Computed mean nearest-neighbour distance and minimum optical phonon frequency of selected crystals that contain tin

For 20 crystals that contain tin, the mean nearest-neighbour distance and minimum optical phonon frequency given below were obtained from PET-OMAD-S calculations performed in UPET. The mean atomic mass follows from the formula alone and was not calculated.

| crystal | structure | mean nearest-neighbour distance (Å) | min. optical phonon at Γ (cm⁻¹) | mean atomic mass (u) |
|---|---|---|---|---|
| SnPb4Te2Se3 | Cm | 3.0757 | 27 | 144.0 |
| CdSnTe2 | P4/mmm | 3.0516 | 29 | 121.6 |
| LuHgSn | half-Heusler | 2.9358 | 107 | 164.8 |
| Ge2Sn2TeSe3 | P4/mmm | 2.9235 | -110 | 93.4 |
| KSn2PCl6 | P4/mmm | 2.8519 | -49 | 52.0 |
| CdSnBiSb | R3m | 2.8152 | 22 | 140.5 |
| Ga2CdSnSb4 | Cm | 2.6854 | 31 | 107.2 |
| Ge2SnPb | P-4m2 | 2.6795 | 21 | 117.8 |
| Ge2SnPb | R3m | 2.6728 | 16 | 117.8 |
| Zn6GeSn | Pmm2 | 2.6372 | -56 | 73.0 |
| ScSnSbS4 | I-4m2 | 2.6201 | -63 | 59.1 |
| CuSn | NiAs type | 2.5854 | 116 | 91.1 |
| Cd4SnSeS4 | I-4m2 | 2.5672 | -43 | 77.6 |
| Ge2Sn | I4_1/amd | 2.5464 | 51 | 88.0 |
| TiNiSn | half-Heusler | 2.5417 | 226 | 75.1 |
| SiGe10Sn | Pm | 2.4490 | 40 | 72.8 |
| Si5Ge6Sn | C2 | 2.4127 | 62 | 57.9 |
| Si8GeSn | R3m | 2.3769 | 44 | 41.6 |
| Si9Sn | R3m | 2.3691 | 44 | 37.1 |
| Sc2CuSnN4 | P-6m2 | 2.0593 | -163 | 41.0 |

TiNiSn has the highest minimum optical phonon frequency in the table (226 cm⁻¹), and Sc2CuSnN4 the lowest minimum optical phonon frequency (-163 cm⁻¹). Within the present data, the mean nearest-neighbour distance gives no clear indication of the minimum optical phonon frequency. Although the mean nearest-neighbour distance of LuHgSn (2.9358 Å) is close to that of Ge2Sn2TeSe3 (2.9235 Å), the minimum optical phonon frequency is 107 cm⁻¹ for LuHgSn and -110 cm⁻¹ for Ge2Sn2TeSe3. A negative value in the phonon frequency table represents an imaginary frequency and shows that the structure, as given, is not stable.